### Crystals that contain nitrogen compared by densities of states near the Fermi level

The table lists densities of states near the Fermi level for 10 crystals that contain nitrogen, calculated with MS2 in VASP. Relaxation of the structures had been done earlier, with r2SCAN. Mean atomic masses come from the chemical formulas, not from the calculations.

```
crystal      structure  mean atomic mass (u)  DOS within 0.2 eV of the Fermi level (states/eV per atom)
NbN        zinc blende                    53                                                       0.71
Nb3V2CN4          Amm2                    45                                                       0.42
HfVCN            I-4m2                    64                                                       0.42
TaCr2CN2          P3m1                    54                                                       0.36
HfWMo2N4          P3m1                    76                                                       0.35
TaMo2CN2          P3m1                    69                                                       0.34
TaW2CN2           P3m1                    98                                                       0.33
ZrHfN2            Pmmn                    74                                                       0.30
Zr2Hf2C3N         R-3m                    74                                                       0.15
TaN              P-62m                    97                                                       0.09
```

Sorting by mean atomic mass roughly reverses the order by density of states near the Fermi level, with lower densities of states near the Fermi level mostly among crystals of higher mean atomic mass. The tendency fails for TaW2CN2 compared with Zr2Hf2C3N. Its mean atomic mass is higher (98 u against 74 u), but its density of states near the Fermi level is higher (0.33 states/eV per atom against 0.15 states/eV per atom). The density of states near the Fermi level decreases at each step down the group: TaCr2CN2 0.36 states/eV per atom, TaMo2CN2 0.34 states/eV per atom, TaW2CN2 0.33 states/eV per atom. NbN and TaCr2CN2 have nearly the same mean atomic mass (53 u and 54 u) but clearly different densities of states near the Fermi level (0.71 states/eV per atom and 0.36 states/eV per atom). The highest density of states near the Fermi level belongs to NbN, at 0.71 states/eV per atom, and the lowest density of states near the Fermi level to TaN, at 0.09 states/eV per atom.